Crystals of three elements compared by elastic constant C44, elastic constant C12 and longitudinal speed of sound

Here 6 crystals of three elements are set side by side by their elastic constant C44, elastic constant C12 and longitudinal speed of sound. Every value was computed with PBE+rVV10L using VASP 6.6.1.

| crystal | C44 (GPa) | C12 (GPa) | longitudinal speed of sound (km/s) |
|---|---|---|---|
| Zn2TeSe (P3m1) | 19.2 | 38.5 | 3.9 |
| Sc3GaC (Pm-3m) | 80.4 | 36.1 | 7.4 |
| Ga2AsP (P-4m2) | 57.8 | 23.8 | 5.4 |
| Sc3GaSi (Pm-3m) | 23.1 | 4.0 | 6.0 |
| Sc3GaGe (Pm-3m) | 20.4 | 2.5 | 5.5 |
| SiCO4 (F-43m) | 97.6 | 152.2 | 11.3 |

Of all the crystals listed, SiCO4 has the highest longitudinal speed of sound, namely 11.3 km/s, and Zn2TeSe the lowest, namely 3.9 km/s. There is a general trend linking the two properties. Crystals whose elastic constant C44 is higher mostly have a longitudinal speed of sound that is higher too. Not every crystal follows suit. Although Ga2AsP exceeds Sc3GaSi in elastic constant C44, with 57.8 GPa against 23.1 GPa, its longitudinal speed of sound of 5.4 km/s is lower than that of Sc3GaSi, which is 6.0 km/s. When only one element changes, down a group of the periodic table, the longitudinal speed of sound drops each time: Sc3GaC 7.4 km/s, Sc3GaSi 6.0 km/s, Sc3GaGe 5.5 km/s.